### Calculated mean nearest-neighbour distance and density of states near the Fermi level of crystals of three elements

Below are 12 crystals of three elements with their mean nearest-neighbour distance and density of states near the Fermi level, calculated with PBE using SIESTA 5.4.2.

```
crystal            mean nearest-neighbour distance (Å)  DOS within 0.2 eV of the Fermi level (states/eV per atom)
YCoC2 (Amm2)                                      1.84                                                       0.41
CdGeN2 (P3m1)                                     1.96                                                       0.15
Ti4MoN5 (R-3m)                                    2.13                                                       0.45
Sc3TiN4 (Pm-3m)                                   2.22                                                       0.17
YSc4N5 (I4/mmm)                                   2.23                                                       0.02
ZrMoN2 (Pnnm)                                     2.25                                                       0.47
ZrHfC2 (P4/mmm)                                   2.34                                                       0.13
Ta3MoSi4 (Pm)                                     2.54                                                       0.55
Hf3MoSi4 (Pm)                                     2.57                                                       0.50
ZrTiSi2 (Pmmn)                                    2.63                                                       0.44
ZrVMn (Imma)                                      2.66                                                       0.83
LaOs3Sn2 (P6/mmm)                                 2.82                                                       1.19
```

The highest density of states near the Fermi level belongs to LaOs3Sn2 (1.19 states/eV per atom), the lowest density of states near the Fermi level to YSc4N5 (0.02 states/eV per atom). The mean nearest-neighbour distance mostly goes up with the density of states near the Fermi level. YCoC2 and YSc4N5 go against this. YCoC2 has the higher density of states near the Fermi level (0.41 states/eV per atom against 0.02 states/eV per atom), yet its mean nearest-neighbour distance is smaller (1.84 Å against 2.23 Å). Averaged over the 5 crystals that contain nitrogen, the density of states near the Fermi level is 0.25 states/eV per atom. For the others it is 0.58 states/eV per atom.